VASP calculations at the optB86b-vdW level were carried out for 10 crystals of three elements, and the resulting volume per atom, minimum direct gap and density are tabulated below.

```json
[
  {"crystal": "Sr2AuSb", "structure": "Heusler", "volume per atom (Å³)": 29.90, "minimum direct gap (eV)": 0.7, "density (g/cm³)": 6.9},
  {"crystal": "MoTeS", "structure": "R3m", "volume per atom (Å³)": 21.02, "minimum direct gap (eV)": 1.4, "density (g/cm³)": 6.7},
  {"crystal": "GaInN2", "structure": "R3m", "volume per atom (Å³)": 13.64, "minimum direct gap (eV)": 0.1, "density (g/cm³)": 6.5},
  {"crystal": "HfTi3O8", "structure": "Cmmm", "volume per atom (Å³)": 9.65, "minimum direct gap (eV)": 1.2, "density (g/cm³)": 6.5},
  {"crystal": "ZnCd2Te3", "structure": "Imm2", "volume per atom (Å³)": 32.88, "minimum direct gap (eV)": 0.7, "density (g/cm³)": 5.7},
  {"crystal": "Sc2Ge2Te5", "structure": "P-3m1", "volume per atom (Å³)": 28.54, "minimum direct gap (eV)": 0.8, "density (g/cm³)": 5.6},
  {"crystal": "AlGa2N3", "structure": "I-4m2", "volume per atom (Å³)": 11.21, "minimum direct gap (eV)": 2.4, "density (g/cm³)": 5.1},
  {"crystal": "SrCaO4", "structure": "I422", "volume per atom (Å³)": 12.63, "minimum direct gap (eV)": 3.0, "density (g/cm³)": 4.2},
  {"crystal": "MgSiAs2", "structure": "I-42d", "volume per atom (Å³)": 23.77, "minimum direct gap (eV)": 1.2, "density (g/cm³)": 3.5},
  {"crystal": "ZrTiS6", "structure": "Pm", "volume per atom (Å³)": 19.58, "minimum direct gap (eV)": 0.6, "density (g/cm³)": 3.5}
]
```

The density and the minimum direct gap do not appear to be related in any clear way here.